## Table of minimum direct gaps for crystals that contain aluminium

GPAW was used with SCAN to calculate minimum direct gaps. The calculations cover 7 crystals that contain aluminium. The table below gives the results. The crystal structures were relaxed beforehand with PBE. The chemical formula alone gives the mean atomic mass. It is listed for reference, not as a calculated result.

| crystal | structure | minimum direct gap (eV) | mean atomic mass (u) |
|---|---|---|---|
| AlGaIn2As4 | P-42m | 0.335 | 78.25 |
| AlGaIn2N4 | P3m1 | 0.830 | 47.80 |
| AlGaIn2N4 | P-42m | 0.987 | 47.80 |
| AlGaIn2P4 | P-42m | 1.532 | 56.28 |
| Al3As2P | I-4m2 | 2.166 | 43.63 |
| ScAl2BiO6 | R3 | 3.050 | 40.39 |
| AlN | P6_3/mmc | 3.796 | 20.49 |

The largest minimum direct gap in the table is that of AlN, 3.796 eV. The smallest is that of AlGaIn2As4, 0.335 eV. The mean atomic mass and the minimum direct gap mostly move in opposite directions. Where the mean atomic mass is higher, the minimum direct gap is usually smaller. Compare AlGaIn2P4 with AlGaIn2N4 (P3m1). The mean atomic mass is 56.28 u for AlGaIn2P4 and 47.80 u for AlGaIn2N4 (P3m1), so it is higher for AlGaIn2P4. The minimum direct gap is 1.532 eV for AlGaIn2P4 and 0.830 eV for AlGaIn2N4 (P3m1), which is larger for AlGaIn2P4. Of the crystals in the table, 4 contain indium. Their mean minimum direct gap is 0.921 eV. For the rest the mean is 3.004 eV. The series AlGaIn2N4 (P-42m) 0.987 eV, AlGaIn2P4 1.532 eV, AlGaIn2As4 0.335 eV replaces one element by the next one down its group. The minimum direct gap does not change in one direction along it.